The table below lists the distance to the site's neighbours and change in volume per atom of 8 point defects in crystals that contain sulfur, all calculated with vdW-DF-C09 in SIESTA 5.4.2.

```
crystal    crystal structure                                                              defect  mean distance to neighbours (Å)  change in volume (%)
Sn2H2S                  C2/m                                           N-doped, cell of 30 atoms                            2.939                -3.630
SnS2                I4_1/amd                                          Rh-doped, cell of 24 atoms                            2.387                -2.363
VWMo2S8                 Pmm2                                                            12.5% As                            2.615                 0.549
NbWSe2S2               P-6m2                                                              25% As                            2.794                -1.176
Mo2TeSeS2               P3m1                                          Bi-doped, cell of 24 atoms                            2.898                 0.159
VS2                   P6_3mc                                          Bi-doped, cell of 24 atoms                            2.621                 8.654
Mo2SeS3                 P3m1                                                             8.33% P                            2.431                -0.922
WS2                 P6_3/mmc  Cl-doped, +2% biaxial strain in the (0001) plane, cell of 24 atoms                            2.541                 0.062
```

The largest change in volume per atom in the table belongs to Bi-doped VS2 (8.654 %). The smallest change in volume per atom belongs to N-doped Sn2H2S (-3.630 %). Knowing the distance to the site's neighbours of a crystal in this set tells you little about its change in volume per atom. A similar distance to the site's neighbours does not guarantee a similar change in volume per atom. For VWMo2S8 with 12.5% As the values are 2.615 Å and 0.549 %, for Bi-doped VS2 they are 2.621 Å and 8.654 %.